**Results for crystals of two elements: minimum direct gap and volume per atom**

The table below lists the minimum direct gap and volume per atom of 11 crystals of two elements, all of which I calculated with r2SCAN in GPAW 26.7.0.

| crystal | minimum direct gap (eV) | volume per atom (Å³) |
|---|---|---|
| MoSi2 (P6_222) | 0.682 | 13.359 |
| Sr3P4 (Fdd2) | 1.273 | 26.181 |
| Mg3Sb2 (P-3m1) | 1.789 | 26.122 |
| MoSi2 (P6_422) | 0.677 | 13.361 |
| CdSe (P3_221) | 0.970 | 25.228 |
| HfO2 (P4_2/nmc) | 5.285 | 11.058 |
| CaF2 (P4/mmm) | 6.448 | 13.676 |
| BP (wurtzite) | 2.900 | 11.683 |
| BaH2 (fluorite) | 2.363 | 21.222 |
| TlI (zinc blende) | 3.099 | 61.151 |
| BeTe (zinc blende) | 4.038 | 22.594 |

At the top of the range for minimum direct gap is CaF2 with 6.448 eV, and at the bottom is MoSi2 (P6_422) with 0.677 eV. I could not find any clear relation between the minimum direct gap and the volume per atom in this table.